**Results for crystals that contain antimony: density and volume per atom**

For 14 crystals that contain antimony, the density and volume per atom were calculated with PBE using the unnamed code, and the results are gathered in the following table. Unlike the other columns, the mean atomic mass is not calculated but simply follows from the formula of each crystal.

| crystal | density (g/cm³) | mean atomic mass (u) | volume per atom (Å³) |
|---|---|---|---|
| Al4BSbP2 (Pmn2_1) | 3.0 | 38 | 20.87 |
| InSb5 (P4/mmm) | 3.8 | 121 | 52.54 |
| ScInSbP3 (P-6m2) | 4.3 | 62 | 24.04 |
| Zn2SbO4 (P4/mmm) | 4.6 | 45 | 16.49 |
| AlGa3Sb4 (I-42m) | 5.0 | 90 | 30.03 |
| Sc5SbSe2 (I4/mcm) | 5.0 | 63 | 20.85 |
| BiSbS4 (I4_1/a) | 5.1 | 76 | 25.01 |
| ScSbSe3 (P-6m2) | 5.3 | 81 | 25.16 |
| GeSb2Te4 (Cm) | 6.1 | 118 | 32.29 |
| SbBr (P4/nmm) | 6.1 | 101 | 27.46 |
| Ga3SbN2 (P6mm) | 6.2 | 60 | 16.10 |
| Zn2Sb3 (R-3c) | 6.4 | 99 | 25.57 |
| In8Ag5Pb2Sb (P1) | 8.1 | 125 | 25.64 |
| WSb (NiAs type) | 11.6 | 153 | 21.84 |

Of all the crystals listed, InSb5 shows the largest volume per atom (52.54 Å³), while the smallest volume per atom belongs to Ga3SbN2 (16.10 Å³). The volume per atom and the mean atomic mass broadly move together in this set, so that crystals with a larger volume per atom mostly show a higher mean atomic mass as well. The comparison between AlGa3Sb4 and WSb does not fit this picture. The volume per atom of AlGa3Sb4 is 30.03 Å³, larger than the 21.84 Å³ of WSb, but the mean atomic mass of AlGa3Sb4 is lower, at 90 u compared with 153 u. Taken as a group, the 3 crystals that contain indium show a mean volume per atom of 34.07 Å³, compared with 23.79 Å³ for the others.